Listed below are 6 crystals of two elements with their volume per atom, density and degree of spin polarisation near the Fermi level, as obtained from PBEsol calculations in VASP 6.6.1. The mean atomic mass is not a calculated result. It follows from the chemical formula.

| crystal | structure | mean atomic mass (u) | volume per atom (Å³) | density (g/cm³) | degree of spin polarisation (%) |
|---|---|---|---|---|---|
| MnFe4 | Fmmm | 56 | 10.777 | 8.6 | 43 |
| FeP | Pnma | 43 | 10.967 | 6.6 | 41 |
| GaCo3 | P6_3/mmc | 62 | 10.978 | 9.3 | 78 |
| Co2W | I4/mmm | 101 | 11.947 | 13.9 | 39 |
| CoPd | Pmmn | 83 | 12.678 | 10.8 | 76 |
| PtRu7 | Im-3m | 113 | 13.995 | 13.4 | 2 |

The largest volume per atom in the table belongs to PtRu7 (13.995 Å³), the smallest volume per atom to MnFe4 (10.777 Å³). Where the volume per atom is larger, the mean atomic mass is mostly higher as well. Against the trend, FeP, although its volume per atom (10.967 Å³) is larger than that of MnFe4 (10.777 Å³), has a mean atomic mass of 43 u, which is lower than the 56 u of MnFe4.